This table gives calculated values of the volume per atom and maximum zone-centre phonon frequency without LO shift for 19 crystals with the rock-salt structure. All calculations were carried out with r2SCAN in VASP 6.6.1.

| crystal | volume per atom (Å³) | max. phonon at Γ, no LO shift (cm⁻¹) |
|---|---|---|
| RbBr | 41.5 | 88.8 |
| BaSe | 37.1 | 107.8 |
| LaBi | 37.0 | 100.1 |
| ThTe | 31.6 | 148.7 |
| InTe | 30.2 | 82.3 |
| YTe | 29.3 | 169.5 |
| GaBi | 26.1 | 108.5 |
| MgSn | 26.1 | 207.2 |
| PdTe | 21.6 | 138.9 |
| MgSe | 20.4 | 183.7 |
| GaAs | 18.9 | 112.9 |
| AlAs | 18.2 | 175.2 |
| LuN | 13.4 | 252.8 |
| ZrC | 13.1 | 403.7 |
| ScN | 11.5 | 306.0 |
| WC | 10.4 | 379.6 |
| GeC | 10.3 | 157.9 |
| CoO | 9.3 | 295.2 |
| VO | 9.1 | 312.1 |

Of the crystals in the table, RbBr has the largest volume per atom (41.5 Å³) and VO the smallest volume per atom (9.1 Å³). The volume per atom and the maximum zone-centre phonon frequency without LO shift broadly move in opposite directions. A crystal with a larger volume per atom will usually have a lower maximum zone-centre phonon frequency without LO shift, though not always. Compare YTe with GaAs: YTe has the larger volume per atom (29.3 Å³ against 18.9 Å³) but the higher maximum zone-centre phonon frequency without LO shift (169.5 cm⁻¹ against 112.9 cm⁻¹). MgSn likewise does not follow the trend when set against GeC. Its volume per atom is larger (26.1 Å³ versus 10.3 Å³), whereas its maximum zone-centre phonon frequency without LO shift is higher (207.2 cm⁻¹ versus 157.9 cm⁻¹). A similar volume per atom does not imply a similar maximum zone-centre phonon frequency without LO shift. For WC and GeC the volumes per atom are 10.4 Å³ and 10.3 Å³, whereas the maximum zone-centre phonon frequencies without LO shift are 379.6 cm⁻¹ and 157.9 cm⁻¹.